Calculated substitution energy and maximum gap near the Fermi level of point defects in crystals that contain gallium

The table lists the calculated substitution energy and maximum gap near the Fermi level of 9 point defects in crystals that contain gallium, obtained at the r2SCAN level with VASP 6.6.1.

| crystal | crystal structure | defect | substitution energy (eV) | max. gap near the Fermi level (eV) |
|---|---|---|---|---|
| YGaO3 | Pnma | Ge-doped, cell of 40 atoms | 3.169 | 3.983 |
| LaGaO3 | R-3c | Ge-doped, cell of 30 atoms | 2.913 | 3.154 |
| Ga2Se2S | Imm2 | As-doped, cell of 45 atoms | 1.831 | 1.841 |
| AlGa2As2P | Imm2 | Se-doped, cell of 30 atoms | 0.757 | 1.728 |
| AlGa2InO6 | R3 | Pb-doped, cell of 40 atoms | 7.461 | 1.657 |
| AlGa3As2P2 | Cm | Ge-doped, cell of 32 atoms | 1.934 | 1.409 |
| Ga5BP6 | P3m1 | S-doped, cell of 36 atoms | 0.650 | 0.817 |
| GaInCu2O4 | P-3m1 | Si-doped, cell of 32 atoms | 0.290 | 0.572 |
| GaCuSe2 | I-42d | Zn-doped, cell of 40 atoms | 0.560 | 0.464 |

- The maximum gap near the Fermi level ranged from 0.464 eV for Zn-doped GaCuSe2 to 3.983 eV for Ge-doped YGaO3.
- Crystals with a higher substitution energy mostly had a larger maximum gap near the Fermi level as well.
- The tendency did not hold for Pb-doped AlGa2InO6 and Ge-doped LaGaO3. Although Pb-doped AlGa2InO6 had the higher substitution energy, 7.461 eV against 2.913 eV, its maximum gap near the Fermi level was smaller (1.657 eV against 3.154 eV).
- The expected order also failed to hold for Ge-doped AlGa3As2P2 and Se-doped AlGa2As2P. It was Ge-doped AlGa3As2P2 that had the higher substitution energy, 1.934 eV against 0.757 eV, but the maximum gap near the Fermi level of Ge-doped AlGa3As2P2 was smaller, 1.409 eV against 1.728 eV for Se-doped AlGa2As2P.
- Averaged over the 4 crystals that contain oxygen, the maximum gap near the Fermi level came to 2.341 eV. For the others it was 1.252 eV.

Each defect carried no charge, and its energy was counted relative to the pure elements with which atoms were exchanged.